# Crystals of space group I4/mmm and their minimum optical phonon frequency and formation energy

Each row of the table is one of 9 crystals of space group I4/mmm. The columns give the minimum optical phonon frequency and formation energy. These are results of SevenNet-l3i5 calculations in SevenNet.

```
crystal      min. optical phonon at Γ (cm⁻¹)  formation energy (eV/atom)
AlNi7                                    141                     -0.2153
CoNi4Si10                                 62                     -0.3943
Cs2RbI3                                   12                     -1.6371
Mg2Bi                                     52                     -0.0286
HfAu2                                     85                     -0.5769
Cd4CBr4                                   23                     -0.1647
CeAl2Ir2                                  63                     -0.8116
Al5Sn2                                   -39                      0.0858
Na2SrTa2Te7                              -51                     -0.4704
```

For these crystals, knowing the minimum optical phonon frequency does not help to guess the formation energy. Al5Sn2 has the highest formation energy, with 0.0858 eV/atom. Cs2RbI3 has the lowest, with -1.6371 eV/atom.

Check the phonon table for negative frequencies. Each one stands for an imaginary frequency. Their presence means that this form of the structure is not stable.